The c/a ratio and lattice parameter a given here for 6 crystals of space group P6_3/mmc that contain nitrogen are calculated values (PBEsol, the unnamed code).

| crystal | c/a | a (Å) |
|---|---|---|
| Ti2AlN | 4.566 | 2.964 |
| Ti2InN | 4.547 | 3.054 |
| Zr2InN | 4.537 | 3.262 |
| NbN | 3.764 | 2.963 |
| Be3N2 | 3.422 | 2.837 |
| BN | 2.564 | 2.500 |

For most pairs of crystals in the table, the one with the larger c/a ratio also has the larger lattice parameter a. One deviation concerns Ti2AlN and Zr2InN: with 4.566 against 4.537, Ti2AlN has the larger c/a ratio, yet its lattice parameter a, 2.964 Å, is smaller than the 3.262 Å of Zr2InN. Of the crystals in the table, Zr2InN has the largest lattice parameter a (3.262 Å) and BN the smallest lattice parameter a (2.500 Å).